Density, volume per atom and bulk modulus in a set of crystals of three elements

The following table contains calculated values: the density, volume per atom and bulk modulus of 6 crystals of three elements, obtained with r2SCAN+SOC in the unnamed plane-wave code.

| crystal | structure | density (g/cm³) | volume per atom (Å³) | bulk modulus (GPa) |
|---|---|---|---|---|
| TaNbC2 | P4/mmm | 11.1 | 11.17 | 325.8 |
| Y2InPb5 | I4/mmm | 9.9 | 27.93 | 54.8 |
| AlIn3N4 | Pm | 6.3 | 14.15 | 154.4 |
| Sr3BiN | Pm-3m | 5.7 | 28.48 | 47.3 |
| Sr3BiAs | Pm-3m | 4.5 | 40.25 | 30.1 |
| TiSiO4 | C2 | 2.2 | 17.50 | 13.7 |

As the density increases, the bulk modulus mostly increases too. Y2InPb5 and AlIn3N4 form an exception: with density values of 9.9 g/cm³ and 6.3 g/cm³, the bulk modulus of Y2InPb5 (54.8 GPa) is lower than that of AlIn3N4 (154.4 GPa). The highest density is found for TaNbC2 and the lowest for TiSiO4.